## Volume per atom, band gap and longitudinal speed of sound of crystals that contain indium

The table lists the volume per atom, band gap and longitudinal speed of sound of 10 crystals that contain indium. All values were calculated with PBE in VASP 6.6.1. Volumes from PBE are usually a little larger than measured. Densities are therefore slightly too low. Not all of these crystals may be possible to make. Calculations of this kind do not show this. Some exist only on paper.

<table>
<tr><th>crystal</th><th>structure</th><th>volume per atom (Å³)</th><th>band gap (eV)</th><th>longitudinal speed of sound (km/s)</th></tr>
<tr><td>InBN2</td><td>P-4m2</td><td>10.19</td><td>0.68</td><td>7.5</td></tr>
<tr><td>Y2ScInN4</td><td>Pmmm</td><td>13.62</td><td>0.65</td><td>7.2</td></tr>
<tr><td>Al3InP4</td><td>P-43m</td><td>22.09</td><td>1.79</td><td>6.7</td></tr>
<tr><td>Al2GaIn3N6</td><td>P31m</td><td>13.47</td><td>0.70</td><td>6.6</td></tr>
<tr><td>AlGaIn2P4</td><td>P-4m2</td><td>23.48</td><td>1.14</td><td>5.5</td></tr>
<tr><td>Ga2InAs2P</td><td>Imm2</td><td>24.54</td><td>0.24</td><td>4.7</td></tr>
<tr><td>InAlSb2</td><td>P-4m2</td><td>33.15</td><td>0.26</td><td>3.9</td></tr>
<tr><td>Ga2In3Sb2As3</td><td>R3m</td><td>29.90</td><td>0.00</td><td>3.9</td></tr>
<tr><td>AlGaIn2Sb4</td><td>P-4m2</td><td>33.23</td><td>0.00</td><td>3.8</td></tr>
<tr><td>LiIn2Pd</td><td>Heusler</td><td>18.31</td><td>0.00</td><td>3.6</td></tr>
</table>

As a rule of thumb, a higher longitudinal speed of sound comes with a larger band gap in this table. Some crystals do not follow it. Y2ScInN4 is an exception. Its longitudinal speed of sound is higher than that of AlGaIn2P4 (7.2 km/s against 5.5 km/s). Yet its band gap is smaller: 0.65 eV against 1.14 eV.